## Computed shear modulus, Poisson's ratio, elastic constant C12 and mean nearest-neighbour distance, crystals that contain iridium

Calculations with SevenNet-0 in SevenNet gave the shear modulus, Poisson's ratio, elastic constant C12 and mean nearest-neighbour distance of the 9 crystals that contain iridium in this table.

| crystal | structure | shear modulus (GPa) | Poisson's ratio | C12 (GPa) | mean nearest-neighbour distance (Å) |
|---|---|---|---|---|---|
| Co3IrSi3Ge | R3 | 60 | 0.351 | 142 | 2.345 |
| NiAgIr2 | P4mm | 61 | 0.353 | 72 | 2.644 |
| LiIr2Si | Heusler | 65 | 0.369 | 199 | 2.520 |
| CuIr | P-3m1 | 59 | 0.378 | 257 | 2.613 |
| Cu3Ir | R-3m | 44 | 0.380 | 168 | 2.595 |
| AlCuIr | P3m1 | 48 | 0.388 | 180 | 2.534 |
| VIrO3 | R3c | 45 | 0.402 | 193 | 2.020 |
| Al4CuIr | I422 | 11 | 0.452 | 119 | 2.582 |
| GaIr | CsCl type | 19 | 0.456 | 195 | 2.654 |

Where the shear modulus is higher, the Poisson's ratio tends to be lower. LiIr2Si breaks this tendency: its shear modulus is higher than that of Co3IrSi3Ge (65 GPa against 60 GPa), yet its Poisson's ratio is higher (0.369 against 0.351). At 65 GPa, the shear modulus of LiIr2Si is the highest. At 11 GPa, that of Al4CuIr is the lowest.